## Computed volume per atom and density in crystals of four elements

This table holds the volume per atom and density of 13 crystals of four elements. All values were computed in VASP 6.6.1 at the PBE level.

```
crystal,structure,volume per atom (Å³),density (g/cm³)
ScAlB2N4,Pm,9.778,3.2
HfTi2WC4,C2/m,10.781,9.7
MgZn2CdO4,R3m,13.403,5.1
Ba2NbFeO6,Amm2,13.868,6.2
TiNbSiGe,Pmm2,16.014,6.3
ZrHfRe2Si2,P-62m,16.025,12.1
La2Al4Ag3Pd3,Amm2,19.605,7.3
Ti2Ni2As3F3,R3,19.610,4.2
Al2In4As3N3,Cm,20.051,5.4
TiPtP2Cl2,P2/m,20.160,5.2
Zn2CdHgSe4,P-42m,26.764,5.9
Na3Ag3Au2Se4,Cm,26.974,5.7
BaSrTi2Te6,P-6m2,31.846,5.7
```

The density ranges from 3.2 g/cm³ for ScAlB2N4 up to 12.1 g/cm³ for ZrHfRe2Si2. There is no clear connection here between the density and the volume per atom. Density equals the mean atomic mass divided by the volume per atom. With the mass in u and the volume in Å³, multiplying by 1.6605 gives the density in g/cm³.

Whether every crystal listed here can actually be made is not something these calculations tell us. Some are known only on paper.